# Table of density of states near the Fermi level, change in volume per atom and distance to the site's neighbours for a set of point defects in crystals that contain tungsten

The following table gives calculated values for 9 point defects in crystals that contain tungsten. The density of states near the Fermi level, change in volume per atom and distance to the site's neighbours were computed with PBEsol, and all runs were performed with VASP.

| crystal | crystal structure | defect | DOS within 0.4 eV of the Fermi level (states/eV per atom) | change in volume (%) | mean distance to neighbours (Å) |
|---|---|---|---|---|---|
| CrWN2 | Pmm2 | 25% Nb, −1.6% biaxial strain in the (001) plane | 0.57 | 0.39 | 2.1306 |
| Ru3WO8 | R-3 | 12.5% F | 0.56 | 2.02 | 2.0990 |
| WN | WC type | 5.56% Mo | 0.51 | -0.01 | 2.2128 |
| Ta2VWP4 | P3m1 | 25% Se | 0.46 | 3.21 | 2.5897 |
| W3Mo5N8 | P-6m2 | 12.5% P | 0.42 | 4.82 | 2.4404 |
| Nb3W3C5 | Cm | 16.7% Sc | 0.36 | 0.23 | 2.2098 |
| TaWMo2Si8 | Pmmm | 12.5% In | 0.31 | 5.56 | 2.7705 |
| TaWSi3Ge | Amm2 | Sb-doped, cell of 36 atoms | 0.26 | 1.73 | 2.7622 |
| Al10WMo | P312 | In-doped, cell of 36 atoms | 0.19 | 1.32 | 2.8352 |

Crystals with a larger distance to the site's neighbours tend to have a lower density of states near the Fermi level, although the relation is not strict. One departure from the trend concerns Ta2VWP4 with 25% Se and Nb3W3C5 with 16.7% Sc. With a distance to the site's neighbours of 2.5897 Å, Ta2VWP4 with 25% Se lies above Nb3W3C5 with 16.7% Sc at 2.2098 Å, but its density of states near the Fermi level, 0.46 states/eV per atom, is higher than that of Nb3W3C5 with 16.7% Sc, 0.36 states/eV per atom. A distinction can be drawn between the 3 crystals that contain molybdenum, with a mean density of states near the Fermi level of 0.31 states/eV per atom, and the rest, with 0.45 states/eV per atom.